Calculated effective electron mass and band gap for crystals that contain oxygen

For 7 crystals that contain oxygen I calculated the effective electron mass and band gap with vdW-DF-C09, using SIESTA 5.4.2. The results are in the table.

```
crystal           structure  electron mass (mₑ)  band gap (eV)
Ti2GeO6                C222               2.977            3.8
ZrHf2SnO8                P1               1.379            3.1
LuGaO3     cubic perovskite               0.469            2.9
BaTiO3     cubic perovskite               0.560            1.8
Ga2O3                P3_121               0.272            1.4
CaZn2CdO4              Amm2               0.210            0.9
TaSbO5                   Pm               0.479            0.6
```

- Crystals with a larger band gap mostly had a larger effective electron mass as well.
- This did not hold for Ga2O3 compared with TaSbO5. With a larger band gap of 1.4 eV against 0.6 eV, Ga2O3 still had a smaller effective electron mass, 0.272 mₑ against 0.479 mₑ.
- Ti2GeO6 had the largest effective electron mass in the table (2.977 mₑ), and CaZn2CdO4 had the smallest effective electron mass (0.210 mₑ).